**Data for crystals of four elements: densities of states near the Fermi level**

Values of densities of states near the Fermi level are given for 19 crystals of four elements. They were obtained from rev-vdW-DF2 calculations run in VASP. Crystal structures were relaxed beforehand with r2SCAN. The column of mean atomic mass is obtained directly from the composition.

| crystal | structure | mean atomic mass (u) | DOS within 0.2 eV of the Fermi level (states/eV per atom) |
|---|---|---|---|
| Al2CdSnO6 | P-6m2 | 38 | 0.10 |
| TiNb2CN2 | I4/mmm | 46 | 0.36 |
| LaMg2TaO6 | P4/mmm | 46 | 0.20 |
| Ca2LaPC | P4mm | 52 | 0.08 |
| Zr2TiMoSi4 | Pm | 55 | 0.58 |
| TiNbSi2Ge2 | C2 | 57 | 0.30 |
| Zr2HfTiN4 | C2/m | 58 | 0.38 |
| HfSi4Ge4C | R3m | 59 | 0.51 |
| ZrAlInC | P-6m2 | 61 | 0.54 |
| Ba2TaRuO6 | Fm-3m | 65 | 0.37 |
| ZrTiInC | P-6m2 | 66 | 0.30 |
| BaZn2AsP | P4mm | 75 | 0.06 |
| Ga3BSb3N | Cm | 75 | 0.25 |
| Ti2NiPd3Ge3 | Amm2 | 77 | 0.96 |
| Cu2HgPbS4 | I-42m | 83 | 0.28 |
| InNi4Sn2Sb | I4/mmm | 89 | 0.62 |
| Cs2AuPBr6 | P4/mmm | 97 | 0.14 |
| Cs2HgPBr6 | P4/mmm | 98 | 0.13 |
| Ni4Sn2BiSb | I4/mmm | 100 | 0.65 |

Within this set, the mean atomic mass gives no useful indication of the density of states near the Fermi level. Ti2NiPd3Ge3 has the highest density of states near the Fermi level in the table, 0.96 states/eV per atom. The lowest is that of BaZn2AsP, 0.06 states/eV per atom. The 3 crystals that contain nickel have a mean density of states near the Fermi level of 0.74 states/eV per atom, the remaining ones 0.29 states/eV per atom. Calculations of this kind do not show whether all of these crystals can be made. Some of them exist only on paper.